Calculated minimum optical phonon frequency, maximum zone-centre phonon frequency without LO shift and volume per atom of crystals of three elements

For 7 crystals of three elements, the table shows minimum optical phonon frequency, maximum zone-centre phonon frequency without LO shift and volume per atom. These are results of HISS calculations run in the unnamed plane-wave code.

| crystal | structure | min. optical phonon at Γ (cm⁻¹) | max. phonon at Γ, no LO shift (cm⁻¹) | volume per atom (Å³) |
|---|---|---|---|---|
| CsPbBr3 | Pnma | 17.84 | 150.9 | 38.529 |
| Mg4TeSe3 | Pm-3m | 62.32 | 271.8 | 21.867 |
| TiAlAg2 | P4/mmm | 83.08 | 236.6 | 16.911 |
| ScIn3N4 | P-43m | 131.79 | 652.1 | 14.915 |
| V6SnSb | Pm-3 | 102.49 | 287.0 | 14.463 |
| GaIn3N4 | P-43m | 134.09 | 657.4 | 14.035 |
| Ti3AsO2 | P-3m1 | 119.11 | 439.0 | 11.624 |

CsPbBr3 has the largest volume per atom in the table, at 38.529 Å³, and Ti3AsO2 the smallest, at 11.624 Å³. Crystals with a larger volume per atom mostly have a lower minimum optical phonon frequency. ScIn3N4 goes against this. Its volume per atom is larger than that of V6SnSb (14.915 Å³ against 14.463 Å³), yet its minimum optical phonon frequency is higher (131.79 cm⁻¹ against 102.49 cm⁻¹).